# Density of states near the Fermi level and work function of films with (111) faces: calculated values

The table lists the density of states near the Fermi level and work function of 19 films with (111) faces, as calculated at the r2SCAN level with VASP. All structures had been relaxed previously, using PBE.

```
crystal         crystal structure                     film  DOS within 0.2 eV of the Fermi level (states/eV per atom)  work function (eV)
Mg4Hg2Sn3(111)                  –  12 Å, Hg at the surface                                                      0.131               4.144
CuAu(111)                       –   8 Å, Au at the surface                                                      0.267               4.975
AlCu(111)                       –   8 Å, Al at the surface                                                      0.292               4.044
LiZn(111)                   Fd-3m                   14.2 Å                                                      0.318               2.949
NiSi2(111)               fluorite                    9.4 Å                                                      0.320               4.630
Cu(111)                         –   8 Å, Cu at the surface                                                      0.327               4.768
Ir2P(111)            antifluorite                   12.9 Å                                                      0.379               5.004
TiH2(111)                fluorite                   12.8 Å                                                      0.641               4.080
Ir4Ru2P3(111)                   –  10 Å, Ru at the surface                                                      0.712               4.668
TaIr3(111)             Cu3Au type                    6.8 Å                                                      0.813               5.252
LaBi3(111)             Cu3Au type                    5.8 Å                                                      0.821               3.842
K(111)                        bcc                    7.6 Å                                                      0.847               2.109
ScPt3(111)             Cu3Au type                    6.9 Å                                                      0.880               4.892
Ni3Pd(111)                      –   8 Å, Ni at the surface                                                      0.976               4.681
PdSe2(111)                   Pa-3                    3.6 Å                                                      0.981               5.293
LiPd3(111)             Cu3Au type                    4.5 Å                                                      1.019               4.745
Fe3Pt(111)                      –   9 Å, Fe at the surface                                                      1.164               4.943
Ru(111)                       fcc                   11.0 Å                                                      1.246               4.925
Zr3Al(111)             Cu3Au type                   10.1 Å                                                      1.374               4.104
```

No clear relation between the density of states near the Fermi level and the work function is apparent in this table.